Point defects in crystals that contain selenium: calculated maximum atomic spin moment and gap between filled and empty levels

Here are the maximum atomic spin moment and gap between filled and empty levels I calculated for 7 point defects in crystals that contain selenium, using r2SCAN+rVV10 as implemented in VASP. For the structures, I took the ones previously relaxed with r2SCAN.

| crystal | crystal structure | defect | max. spin moment of an atom (μB) | gap between filled and empty levels (eV) |
|---|---|---|---|---|
| Al2CuAsSe2 | I-4m2 | Bi-doped, cell of 30 atoms | 0.22 | 0.268 |
| Sn2SeS3 | Imm2 | P-doped, cell of 24 atoms | 0.32 | 0.435 |
| InAgSe2 | I-42d | Se-on-Ag antisite, cell of 32 atoms | 0.36 | 0.000 |
| RbLiSe | P4/nmm | Pt-doped, cell of 24 atoms | 0.56 | 0.278 |
| Zn2Pb6Se5S3 | Pm | Pb-on-S antisite (next to 3 Pb), cell of 32 atoms | 0.64 | 0.000 |
| VCu3Se4 | P-43m | Zn-doped, cell of 32 atoms | 0.71 | 0.083 |
| Na2SeO4 | Fddd | Se vacancy, cell of 27 atoms | 1.28 | 2.360 |

Between the maximum atomic spin moment and the gap between filled and empty levels I can see no clear relation in this table.